The table below lists 6 films that contain silver. For each crystal it gives the density of states near the Fermi level and work function. All values were calculated with r2SCAN in VASP. The structures used here were not relaxed with the same method. They were relaxed beforehand with LDA.

```
crystal       crystal structure                     film  DOS within 0.2 eV of the Fermi level (states/eV per atom)  work function (eV)
ZrTiAg(001)                   –  12 Å, Zr at the surface                                                      0.964               4.053
Ti2Ag(001)               I4/mmm                    5.9 Å                                                      1.996               4.079
HfTiAg(001)                   –  12 Å, Hf at the surface                                                      0.976               4.141
MgAg2(001)                 Immm                   13.3 Å                                                      0.277               4.171
Ag2F(11-20)           CdI2 type                    4.3 Å                                                      0.226               4.223
Al2CuAg(110)               P4mm                    6.0 Å                                                      0.347               4.383
```

There is a tendency in the table. Crystals with a larger work function generally show a lower density of states near the Fermi level. It holds for most crystals, but not necessarily for all. Not every crystal follows this trend. Compare Ti2Ag(001) with ZrTiAg(001). Ti2Ag(001) has the larger work function of the two, 4.079 eV against 4.053 eV. Yet its density of states near the Fermi level is higher, 1.996 states/eV per atom against 0.964 states/eV per atom. The table contains 3 crystals that contain titanium. For these, the mean work function comes to 4.091 eV. For all others it comes to 4.259 eV. Let us start with the work function. Al2CuAg(110) has the largest work function in the table, at 4.383 eV. ZrTiAg(001) has the smallest, at 4.053 eV.